### Distance to the site's neighbours, change in volume per atom and substitution energy of point defects in crystals that contain selenium

For 11 point defects in crystals that contain selenium I calculated distance to the site's neighbours, change in volume per atom and substitution energy with PET-OMat-S+D3(BJ). The runs were done in UPET, and the results are in the table.

```
crystal	crystal structure	defect	mean distance to neighbours (Å)	change in volume (%)	substitution energy (eV)
WMo3Se7S	P3m1	Bi-doped, cell of 36 atoms	2.8519	1.28	1.7
Sb2Te2Se	R-3m	Bi-doped, cell of 35 atoms	3.0410	0.51	-0.3
PtSnSe2S2	P3m1	P-doped, cell of 36 atoms	2.3611	-0.91	0.6
WSe2	P6_3/mmc	S-doped, cell of 24 atoms	2.4117	-0.70	-0.6
Mo4Se7S	P3m1	Al-doped, cell of 36 atoms	2.5423	0.62	2.3
WMo3Te4Se4	P3m1	Bi-doped, cell of 36 atoms	2.8416	0.23	1.1
Zn2Hg2SeS3	P3m1	Cd-doped, cell of 48 atoms	2.5834	1.01	0.1
WSeS	P-6m2	Mo-doped, cell of 24 atoms	2.4176	-0.12	-0.2
InSe	P-6m2	Ir-doped, cell of 32 atoms	2.4475	-1.38	2.8
Mo4Se3S5	P3m1	Fe-doped, cell of 36 atoms	2.2995	-0.92	2.4
WMoSe4	P-6m2	Cr-doped, cell of 24 atoms	2.4453	-0.84	0.6
```

Distance to the site's neighbours ranges from 2.2995 Å for Fe-doped Mo4Se3S5 to 3.0410 Å for Bi-doped Sb2Te2Se. There is a positive tendency between distance to the site's neighbours and change in volume per atom. Where the distance to the site's neighbours is larger, the change in volume per atom is mostly larger too. Ir-doped InSe goes against this: its distance to the site's neighbours is larger than that of S-doped WSe2 (2.4475 Å against 2.4117 Å), yet its change in volume per atom is smaller (-1.38 % against -0.70 %). The defects are neutral, and their energies are for atoms exchanged with the pure elements.